# Crystals of three elements, calculated Young's modulus, mean nearest-neighbour distance and Debye temperature

We ran PET-MAD-S 1.6 calculations in UPET 0.3.1 for 19 crystals of three elements. The table shows the resulting Young's modulus, mean nearest-neighbour distance and Debye temperature.

```
crystal                Young's modulus (GPa)  mean nearest-neighbour distance (Å)  elastic Debye temperature (K)
MgTiO3 (R-3)                             233                                 1.90                         739.81
Zn6Se5S (P3m1)                            77                                 2.42                         284.62
Ta2SiGe (Pmmm)                           199                                 2.59                         333.46
AlWS4 (C2/m)                             105                                 2.31                         365.62
AlIn2N3 (Immm)                           307                                 2.16                         602.08
Ba2ZnH6 (I4/mmm)                          71                                 2.15                         347.80
AgInTe2 (R-3m)                            58                                 3.00                         193.35
Si4GePb (P3m1)                            95                                 2.41                         331.06
GaIn2N3 (P3m1)                           168                                 2.05                         429.19
ZrNbN2 (P-3m1)                           268                                 2.24                         540.28
GaAl3As4 (Pm)                            100                                 2.46                         363.32
Cs2HF (R-3m)                              22                                 3.05                         158.49
Ga5SbAs4 (Cm)                             95                                 2.47                         307.18
TaMoN2 (Pmm2)                            351                                 2.19                         512.80
HgCdSe2 (R3m)                             38                                 2.66                         156.86
Li6MoO6 (R-3)                            130                                 1.91                         634.04
AlCuPt2 (I-4m2)                          131                                 2.64                         254.12
In3Sb2P (I-4m2)                           61                                 2.71                         218.68
AlGaAu (half-Heusler)                     76                                 2.62                         224.87
```

In this table, the Debye temperature tends to drop as the mean nearest-neighbour distance rises. Ta2SiGe and Zn6Se5S go against this tendency. Ta2SiGe has the larger mean nearest-neighbour distance (2.59 Å against 2.42 Å), but its Debye temperature is higher (333.46 K against 284.62 K).

The tendency also fails for ZrNbN2 and Ba2ZnH6. ZrNbN2 has a larger mean nearest-neighbour distance than Ba2ZnH6 (2.24 Å vs. 2.15 Å). Its Debye temperature, however, is higher than that of Ba2ZnH6 (540.28 K vs. 347.80 K). AlIn2N3 has a mean nearest-neighbour distance of 2.16 Å and Ba2ZnH6 one of 2.15 Å. Their Debye temperature values, 602.08 K and 347.80 K, lie well apart.